The following values of effective hole mass and effective electron mass for 9 crystals of four elements are calculated, not measured. The calculations used PBE as implemented in Quantum ESPRESSO. All structures used here had previously been relaxed with PBEsol. The mean atomic mass column is derived from the formula, not from the calculations.

| crystal | structure | mean atomic mass (u) | hole mass (mₑ) | electron mass (mₑ) |
|---|---|---|---|---|
| Ti2GeSnO8 | P-1 | 35 | 1.9 | 1.08 |
| YScAl2O6 | I-42m | 28 | 1.1 | 1.07 |
| CdPbSeS | R3m | 108 | 0.6 | 0.28 |
| Sc3AlInN5 | I4mm | 35 | 0.4 | 0.26 |
| Ba2ScNbO6 | Pmm2 | 51 | 1.6 | 0.93 |
| ZrTiPb2O6 | P4mm | 65 | 0.5 | 0.86 |
| SiGeSn2O6 | R3 | 43 | 0.5 | 0.89 |
| Ga2Tl2SeS3 | Pma2 | 90 | 0.6 | 0.33 |
| GaAgTeSe | Cc | 96 | 0.1 | 0.05 |

The effective electron mass is largest for Ti2GeSnO8, at 1.08 mₑ, and smallest for GaAgTeSe, at 0.05 mₑ. The effective hole mass and the effective electron mass tend to go up and down together across the table. ZrTiPb2O6 does not follow this pattern: its effective electron mass is larger than that of CdPbSeS (0.86 mₑ against 0.28 mₑ), yet its effective hole mass is smaller (0.5 mₑ against 0.6 mₑ). SiGeSn2O6 and Ga2Tl2SeS3 also run against the trend: SiGeSn2O6 has the larger effective electron mass (0.89 mₑ against 0.33 mₑ), yet its effective hole mass of 0.5 mₑ is smaller than that of Ga2Tl2SeS3 (0.6 mₑ).